Table of distance to the site's neighbours, substitution energy and maximum gap near the Fermi level for arsenic-doped crystals that contain germanium

The distance to the site's neighbours, substitution energy and maximum gap near the Fermi level of 8 arsenic-doped crystals that contain germanium were calculated with PBEsol in the unnamed plane-wave code and are tabulated below.

| crystal | crystal structure | defect | mean distance to neighbours (Å) | substitution energy (eV) | max. gap near the Fermi level (eV) |
|---|---|---|---|---|---|
| ZnCu2GeS4 | Pmn2_1 | As-doped, cell of 32 atoms | 2.350 | 1.497 | 0.4 |
| Si2Ge | P3m1 | As-doped, cell of 54 atoms | 2.443 | 0.414 | 0.4 |
| MgGeP2 | I-42d | As-doped, cell of 32 atoms | 2.505 | 0.160 | 1.3 |
| Si5Ge7 | C2 | As-doped, cell of 36 atoms | 2.480 | 0.586 | 0.4 |
| CdCu2GeS4 | Pmn2_1 | As-doped, cell of 32 atoms | 2.396 | 1.501 | 0.3 |
| Al6Ge5 | R-3c | As-doped, cell of 66 atoms | 2.644 | 0.060 | 0.3 |
| MgGeN2 | Pna2_1 | As-doped, cell of 32 atoms | 2.370 | 2.727 | 1.9 |
| CdGeP2 | I-42d | As-doped, cell of 32 atoms | 2.408 | 1.345 | 0.5 |

Of the crystals listed, As-doped MgGeN2 has the highest substitution energy (2.727 eV) and As-doped Al6Ge5 the lowest substitution energy (0.060 eV). In most cases the distance to the site's neighbours is smaller where the substitution energy is higher. Although the substitution energy of As-doped Si5Ge7 is higher than that of As-doped Si2Ge (0.586 eV against 0.414 eV), its distance to the site's neighbours is larger (2.480 Å against 2.443 Å).